## Calculated band gaps for crystals of space group P3m1 that contain nitrogen

We calculated the band gaps of 10 crystals of space group P3m1 that contain nitrogen with LDA in PySCF. The table gives the values. The geometries came from an earlier relaxation with r2SCAN. The mean atomic mass in the table was not a result of the calculations but followed from the formula of each crystal.

\begin{tabular}{lrr}
\hline
crystal & band gap (eV) & mean atomic mass (u) \\
\hline
Ti2CN & 0.000 & 30.44 \\
Al2In4As3N3 & 0.000 & 65.00 \\
HfTiNbN3 & 0.000 & 60.21 \\
ZnSnN2 & 0.000 & 53.03 \\
Al2In4Sb3N3 & 0.000 & 76.71 \\
InB2PN2 & 0.453 & 32.57 \\
YScGaN3 & 0.691 & 40.93 \\
GaB2PN2 & 0.822 & 25.06 \\
YScInN3 & 1.037 & 48.45 \\
Al7BN8 & 3.878 & 19.48 \\
\hline
\end{tabular}

Crystals with a larger band gap mostly had a lower mean atomic mass. Comparing YScInN3 with Ti2CN went against the tendency: the band gap of YScInN3 was larger (1.037 eV against 0.000 eV), yet its mean atomic mass was higher (48.45 u against 30.44 u). The 3 crystals that contain boron had a mean band gap of 1.718 eV, against 0.247 eV for the remaining crystals.